# Crystals with the spinel structure that contain selenium: density and volume per atom

For each of 11 crystals with the spinel structure that contain selenium, the table gives the density and volume per atom as calculated with SevenNet-l3i5 in SevenNet.

| crystal | density (g/cm³) | volume per atom (Å³) |
|---|---|---|
| In2CdSe4 | 5.6 | 27.67 |
| ZnIn2Se4 | 5.6 | 25.83 |
| Sc2MnSe4 | 4.4 | 24.77 |
| Ga2CdSe4 | 5.5 | 24.43 |
| Al2CdSe4 | 4.9 | 23.53 |
| Cr2CdSe4 | 5.5 | 23.02 |
| MgCr2Se4 | 4.7 | 22.24 |
| ZnAl2Se4 | 4.7 | 21.84 |
| ZnCr2Se4 | 5.4 | 21.29 |
| V2CuSe4 | 5.7 | 20.03 |
| Mn2NiSe4 | 6.0 | 19.01 |

Judged from this table, density and volume per atom are not related in any obvious manner. The density of a crystal equals its mean atomic mass over its volume per atom. Taking the mass in u and the volume in Å³, the quotient multiplied by 1.6605 is the density in g/cm³. Averaged over the 4 crystals that contain cadmium, the volume per atom is 24.66 Å³. For the others the mean is 22.14 Å³. The values of volume per atom span the interval between Mn2NiSe4, with 19.01 Å³, and In2CdSe4, with 27.67 Å³.